Listed below are 14 crystals of four elements with their maximum atomic spin moments, as computed with LDA in GPAW. Before these calculations, the structures had been relaxed with r2SCAN. The mean atomic mass is determined by the formula and requires no calculation.

| crystal | max. spin moment of an atom (μB) | mean atomic mass (u) |
|---|---|---|
| Mg2ZnCoF8 (P-1) | 2.60 | 27.08 |
| KNaMnCl6 (P312) | 2.76 | 36.64 |
| K3NaCrCl6 (R-3m) | 3.38 | 36.82 |
| K3NaCuCl6 (R-3m) | 0.40 | 37.87 |
| FeSbO2F2 (C2/c) | 3.87 | 41.27 |
| La3TiAl2O9 (Cmmm) | 0.50 | 44.17 |
| Sr2ZrRuO6 (I4/m) | 1.33 | 46.35 |
| KLaRu2O6 (I-42m) | 0.88 | 47.61 |
| Rb2ZnNiCl6 (P-3m1) | 1.42 | 50.77 |
| AlFeBi2O6 (R3) | 3.88 | 59.68 |
| Ba2CoWO6 (Fm-3m) | 2.54 | 61.34 |
| Al7Co3Ni2Pt2 (P2/m) | 0.39 | 62.37 |
| MgMn6Ge3Sn3 (P-6m2) | 2.20 | 71.38 |
| Mn2PbTe2Se (Imm2) | 4.16 | 108.54 |

Among the crystals listed, the mean atomic mass gives no clear indication of the maximum atomic spin moment. Of the crystals listed, Mn2PbTe2Se has the largest maximum atomic spin moment (4.16 μB) and Al7Co3Ni2Pt2 the smallest (0.39 μB).